**Volume per atom, band gap, minimum optical phonon frequency and effective electron mass of crystals that contain gold, a worked exercise**

Consider the following 7 crystals that contain gold. Their volume per atom, band gap, minimum optical phonon frequency and effective electron mass were calculated using GPAW at the PBE level, and the results are given in the table.

```
crystal     structure  volume per atom (Å³)  band gap (eV)  min. optical phonon at Γ (cm⁻¹)  electron mass (mₑ)
Al5AuS8         F-43m                 18.85            1.0                            66.75                0.21
Au2S            Pn-3m                 25.69            1.8                            27.89                0.44
CuAuHgI4         P222                 37.53            0.5                            19.17                0.15
CuAuI2           P3m1                 31.80            0.3                            17.71                0.07
CuAu2TeS3I         Cm                 29.09            0.6                            14.64                0.56
NaAuCl2          P3m1                 28.26            0.3                           -44.71                0.14
Na2YAuF6        Fm-3m                 19.54            0.8                          -125.51                0.62
```

Crystals with a larger effective electron mass tend, on the whole, to have a larger band gap as well. This does not hold for every pair. Although the effective electron mass of CuAu2TeS3I (0.56 mₑ) is larger than that of Al5AuS8 (0.21 mₑ), the band gap of CuAu2TeS3I is smaller: 0.6 eV against 1.0 eV. Likewise, Na2YAuF6 has a larger effective electron mass than Au2S (0.62 mₑ and 0.44 mₑ respectively), while its band gap is smaller (0.8 eV and 1.8 eV). At one end of the range of effective electron masses stands Na2YAuF6, with 0.62 mₑ. At the other end is CuAuI2, with 0.07 mₑ.

With PBE, the volumes are generally a little larger than measured, so the densities are a little too low. If any of the tabulated phonon frequencies is negative, we conclude that the structure is not stable in this form, since a negative value here represents an imaginary frequency. Calculations of this sort leave open whether all of these crystals can be made. Some of them exist only on paper.